Crystals of space group R3m that contain sulfur: computed elastic constant C12, elastic constant C33, Debye temperature and elastic constant C11

For 21 crystals of space group R3m that contain sulfur we compute the elastic constant C12, elastic constant C33, Debye temperature and elastic constant C11 with PET-OMAD-S in UPET 0.3.1. The table gives the values.

<table>
<tr><th>crystal</th><th>C12 (GPa)</th><th>C33 (GPa)</th><th>elastic Debye temperature (K)</th><th>C11 (GPa)</th></tr>
<tr><td>MgZn4S5</td><td>55</td><td>132</td><td>340</td><td>112.69</td></tr>
<tr><td>InCuTeS</td><td>51</td><td>85</td><td>187</td><td>80.18</td></tr>
<tr><td>Zn3Cd2SeS4</td><td>50</td><td>124</td><td>270</td><td>96.67</td></tr>
<tr><td>Mg2Zn3SeS4</td><td>47</td><td>113</td><td>313</td><td>104.50</td></tr>
<tr><td>Mg3Cd2Se2S3</td><td>47</td><td>82</td><td>232</td><td>75.56</td></tr>
<tr><td>MgCdS2</td><td>47</td><td>91</td><td>256</td><td>85.90</td></tr>
<tr><td>Zn3Cd2TeS4</td><td>46</td><td>121</td><td>239</td><td>85.83</td></tr>
<tr><td>Zn2Cd3Se2S3</td><td>46</td><td>105</td><td>235</td><td>92.80</td></tr>
<tr><td>Cd2Pb3Te2S3</td><td>45</td><td>76</td><td>183</td><td>79.60</td></tr>
<tr><td>Mg3BeSeS3</td><td>44</td><td>118</td><td>320</td><td>82.37</td></tr>
<tr><td>Mg3CdSeS3</td><td>44</td><td>84</td><td>258</td><td>79.22</td></tr>
<tr><td>ZnCd2HgSe2S2</td><td>44</td><td>98</td><td>199</td><td>85.19</td></tr>
<tr><td>ZnIn4P4S</td><td>43</td><td>121</td><td>294</td><td>111.68</td></tr>
<tr><td>InCdPS</td><td>42</td><td>108</td><td>259</td><td>100.16</td></tr>
<tr><td>BeCdSeS</td><td>42</td><td>142</td><td>291</td><td>96.81</td></tr>
<tr><td>ZnGa4As4S</td><td>41</td><td>130</td><td>316</td><td>121.92</td></tr>
<tr><td>CdHgTeS</td><td>35</td><td>81</td><td>150</td><td>67.60</td></tr>
<tr><td>Cd4Te2SeS</td><td>35</td><td>77</td><td>176</td><td>69.62</td></tr>
<tr><td>Mg2TeS</td><td>34</td><td>74</td><td>228</td><td>65.14</td></tr>
<tr><td>InCdSbS</td><td>31</td><td>84</td><td>202</td><td>75.33</td></tr>
<tr><td>SnPbTeS</td><td>27</td><td>59</td><td>194</td><td>75.57</td></tr>
</table>

MgZn4S5 has the highest Debye temperature in the table (340 K), and CdHgTeS has the lowest Debye temperature (150 K). The elastic constant C33 and the Debye temperature tend to move together: where the elastic constant C33 is higher, the Debye temperature is usually higher too.

A case that does not fit is the comparison of InCuTeS (elastic constant C33 85 GPa, Debye temperature 187 K) with Mg2TeS (elastic constant C33 74 GPa, Debye temperature 228 K), where the higher elastic constant C33 is accompanied by a lower Debye temperature. Close values of the elastic constant C33 (82 GPa for Mg3Cd2Se2S3, 81 GPa for CdHgTeS) do not bring close values of the Debye temperature, which are 232 K and 150 K.